Calculated quantities: maximum gap near the Fermi level, maximum shift of a host atom and outward shift of the neighbours. Set: 11 tellurium vacancies. Method: PBEsol. Program: VASP 6.6.1.

| crystal | crystal structure | defect | max. gap near the Fermi level (eV) | max. shift of a host atom (Å) | mean outward shift of neighbours (Å) |
|---|---|---|---|---|---|
| TeSO6 | R-3 | Te vacancy, cell of 31 atoms | 0.69 | 0.162 | 0.13 |
| MgZn5Te6 | Cm | Te vacancy (site 4 of 6), cell of 23 atoms | 1.32 | 0.919 | -0.08 |
| Mg4TeSe3 | P3m1 | Te vacancy, cell of 31 atoms | 1.13 | 0.944 | -0.12 |
| Zn2TeSe | P-4m2 | Te vacancy, cell of 31 atoms | 1.33 | 0.828 | -0.16 |
| Cu3TeS3Cl | R3m | Te vacancy, cell of 31 atoms | 0.45 | 0.531 | -0.25 |
| Cd2HgTe2Se | P3m1 | Te vacancy (next to 3 Cd and 1 Hg), cell of 23 atoms | 0.33 | 2.234 | -0.32 |
| ZnCd3Te4 | P-43m | Te vacancy, cell of 31 atoms | 1.26 | 0.784 | -0.38 |
| Zn4CdTe4Se | R3m | Te vacancy (site 3 of 4), cell of 29 atoms | 0.46 | 0.888 | -0.39 |
| Cd3Te2Se | P3m1 | Te vacancy (site 4 of 4), cell of 35 atoms | 0.51 | 0.876 | -0.46 |
| HgCdTe2 | P3m1 | Te vacancy (next to 3 Cd and 1 Hg), cell of 35 atoms | 0.22 | 3.827 | -0.65 |
| BaTe2 | I4/mcm | Te vacancy, cell of 23 atoms | 0.33 | 1.343 | -1.34 |

In general, where the outward shift of the neighbours is larger, the maximum gap near the Fermi level is larger too. Compare the Te vacancy in TeSO6 (outward shift of the neighbours 0.13 Å, maximum gap near the Fermi level 0.69 eV) with the Te vacancy in Zn2TeSe (outward shift of the neighbours -0.16 Å, maximum gap near the Fermi level 1.33 eV). Here the crystal with the larger outward shift of the neighbours has the smaller maximum gap near the Fermi level. The largest value of maximum gap near the Fermi level is found for the Te vacancy in Zn2TeSe, the smallest for the Te vacancy in HgCdTe2. The two values are 1.33 eV and 0.22 eV.